Each row gives the longitudinal speed of sound and shear modulus of one of 14 crystals of three elements, as calculated with PBEsol in VASP.

```
crystal,structure,longitudinal speed of sound (km/s),shear modulus (GPa)
NaSnSb,P6_3mc,2.9,13
Cd3Se2S,I-4m2,3.8,16
Ga3InS4,Pm,3.8,25
Ag2AuPd,Pmm2,4.0,44
CsMoF3,cubic perovskite,4.5,25
FeSbI,Pmn2_1,4.6,62
LaIr2Si2,I4/mmm,5.3,108
BaSrAl8,Cmmm,5.3,28
LiNbO3,C2/m,5.7,40
AlBAs2,R3m,6.3,59
Sc5GaN6,P-6m2,8.1,70
Sc3HfB8,P6/mmm,9.5,220
Sc3Al2N5,Immm,10.2,161
Al2CO,R-3m,10.4,129
```

The tendency is clear but not strict: a higher shear modulus usually means a higher longitudinal speed of sound. The tendency fails for FeSbI and LiNbO3. Although FeSbI has the higher shear modulus (62 GPa against 40 GPa), its longitudinal speed of sound is lower (4.6 km/s against 5.7 km/s). Longitudinal speed of sound ranges from 2.9 km/s for NaSnSb to 10.4 km/s for Al2CO. Averaged over the 3 crystals that contain scandium, the longitudinal speed of sound is 9.3 km/s. For the remaining crystals it is 5.1 km/s.